For 6 crystals that contain cadmium, the table shows the band gaps. These were obtained from PBE calculations in FLEUR. The mean atomic mass in the table was not calculated. It is taken from the formula.

```
crystal	structure	mean atomic mass (u)	band gap (eV)
In2CdTe4	I-4	122	0.8
CdHgTeSe	Pmm2	130	0.0
CdPb3Te2S2	P4/mmm	132	0.0
CsCdCl3	cubic perovskite	70	1.7
CsCdF3	cubic perovskite	60	3.3
Zn4CdS5	I-4m2	53	1.7
```

The band gap averages 0.3 eV over the 3 crystals that contain tellurium. Over the rest it averages 2.2 eV. As a tendency, the band gap is smaller in crystals whose mean atomic mass is higher. This does not hold for every pair. CsCdF3 does not fit the pattern when set beside Zn4CdS5. Its mean atomic mass is higher (60 u against 53 u). Its band gap is larger (3.3 eV against 1.7 eV).